The table lists the surface energy, mean nearest-neighbour distance and work function of 11 films with (101) faces, calculated with PBE in VASP.

```
crystal	crystal structure	film	surface energy (J/m²)	mean nearest-neighbour distance (Å)	work function (eV)
FeNi(101)	P4/mmm	16.5 Å	2.14	2.4915	4.87
Ni2Pd(101)	I4/mmm	10.3 Å	1.83	2.4623	4.66
CoPt(101)	P4/mmm	13.1 Å	1.70	2.5855	5.18
SrNi2As2(101)	I4/mmm	11.6 Å	0.70	2.4903	4.39
BaNi2P2(101)	I4/mmm	3.8 Å	0.70	2.3628	4.35
Ce2TeO2(101)	I4/mmm	3.9 Å	0.68	2.3965	1.96
Nd2SbO2(101)	I4/mmm	3.8 Å	0.61	2.4206	3.49
ZnIn2(101)	I4/mcm	4.3 Å	0.48	2.8298	3.99
In2Ag(101)	I4/mcm	8.9 Å	0.42	2.9162	3.92
Sn(101)	I4_1/amd	14.2 Å	0.37	2.9920	3.94
KNi2S2(101)	I4/mmm	11.0 Å	0.32	2.4164	4.22
```

Of the crystals in the table, Sn(101) has the largest mean nearest-neighbour distance (2.9920 Å) and BaNi2P2(101) has the smallest mean nearest-neighbour distance (2.3628 Å). Sorting the crystals by surface energy leaves the mean nearest-neighbour distance without any clear order, so the two appear unrelated in this set.